Exercise: net spin moments per atom for a set of crystals that contain manganese

The net spin moments per atom of 10 crystals that contain manganese appear in the table that follows. They come from calculations with LDA, carried out in VASP 6.6.1. Before these calculations were made, each structure was relaxed using PBEsol. The mean atomic mass listed here is fixed by the formula and is not part of the computed data.

| crystal | mean atomic mass (u) | net moment per atom (μB) |
|---|---|---|
| Mn2SiO4 (spinel) | 28.85 | 1.4 |
| HfMn3Fe3Si6 (P2) | 52.26 | 0.6 |
| Mn2Fe2Co (I4mm) | 56.10 | 1.8 |
| MnFe3CoNi3 (Pmm2) | 57.19 | 1.6 |
| MnFeNi6 (Cmmm) | 57.87 | 1.1 |
| Mn3Zn4Ni (Cmmm) | 60.63 | 1.0 |
| MnCu3 (Cmmm) | 61.39 | 0.9 |
| LaMnRuSi2 (I-4m2) | 70.22 | 0.5 |
| MnPd (CsCl type) | 80.68 | 2.1 |
| MnSn2 (I4/mcm) | 97.45 | 0.6 |

The net spin moment per atom does not follow the mean atomic mass in any obvious way here. No crystal in the table exceeds the net spin moment per atom of MnPd, which is 2.1 μB, and none falls below that of LaMnRuSi2, which is 0.5 μB.